### Calculated volume per atom, minimum optical phonon frequency and maximum zone-centre phonon frequency without LO shift of crystals of space group R3m

The following table gives 8 crystals of space group R3m together with their volume per atom, minimum optical phonon frequency and maximum zone-centre phonon frequency without LO shift, as obtained from PET-MAD-S 1.6 calculations run in UPET. Do not mistake the mean atomic mass for a computed property, because it comes straight from the formula of each crystal.

| crystal | mean atomic mass (u) | volume per atom (Å³) | min. optical phonon at Γ (cm⁻¹) | max. phonon at Γ, no LO shift (cm⁻¹) |
|---|---|---|---|---|
| SrPbS3 | 78 | 24.835 | -384.1 | 221.36 |
| Mg2Cd4HgSe7 | 89 | 28.240 | 17.8 | 317.87 |
| LiCuIBr | 69 | 26.348 | 32.0 | 348.20 |
| ZnHgTeS | 106 | 27.189 | 32.5 | 287.54 |
| Mg2Zn3SeS4 | 45 | 21.464 | 39.5 | 400.59 |
| CdSnTeSe | 109 | 27.846 | 55.4 | 142.74 |
| BeGeAs2 | 58 | 19.975 | 75.4 | 525.14 |
| LiNbO3 | 30 | 12.421 | 154.7 | 708.03 |

- The volume per atom is largest for Mg2Cd4HgSe7 (28.240 Å³) and smallest for LiNbO3 (12.421 Å³).
- The volume per atom follows the mean atomic mass fairly well here. In most pairs of crystals, the one with the higher mean atomic mass also has the larger volume per atom.
- One exception is worth pointing out: SrPbS3 has a higher mean atomic mass than LiCuIBr (78 u against 69 u), but its volume per atom is smaller, 24.835 Å³ compared with 26.348 Å³.

When reading the phonon table, keep in mind that negative frequencies are really imaginary ones, listed with a minus sign. Their presence tells us that the structure, as given here, is not stable.